Comparison of crystals with the spinel structure by elastic constant C11 and lattice parameter a

We calculated the elastic constant C11 and lattice parameter a for 12 crystals with the spinel structure using MACE-MPA-0 in MACE, and the results are gathered in the table.

```
crystal,C11 (GPa),a (Å)
Lu2HgS4,78.4,11.19
Lu2CdS4,86.8,11.14
Ni2CuTe4,86.9,10.86
Lu2ZnS4,100.2,10.83
MgCr2Se4,80.1,10.78
LiTi2Se4,56.0,10.74
ZnFe2Se4,90.8,10.24
Fe2HgS4,102.3,9.98
Zr2SiN4,379.7,8.73
MgIr2O4,149.7,8.70
MgRh2O4,185.0,8.66
Ge2SiN4,403.5,8.13
```

At 403.5 GPa, Ge2SiN4 tops the table in elastic constant C11, while LiTi2Se4 sits at the bottom with 56.0 GPa. By and large, the lattice parameter a and the elastic constant C11 move in opposite directions here: where the lattice parameter a is larger, the elastic constant C11 is usually lower.

There are exceptions, Lu2CdS4 among them. Its lattice parameter a (11.14 Å) is larger than that of LiTi2Se4 (10.74 Å), while its elastic constant C11 (86.8 GPa) is higher than that of LiTi2Se4 (56.0 GPa). In Lu2ZnS4 100.2 GPa, Lu2CdS4 86.8 GPa, Lu2HgS4 78.4 GPa, a single element moves down its group from one entry to the next, and each step brings a drop in the elastic constant C11. Zr2SiN4 and MgRh2O4 are almost equal in lattice parameter a, at 8.73 Å and 8.66 Å. In elastic constant C11 they are clearly apart, at 379.7 GPa and 185.0 GPa.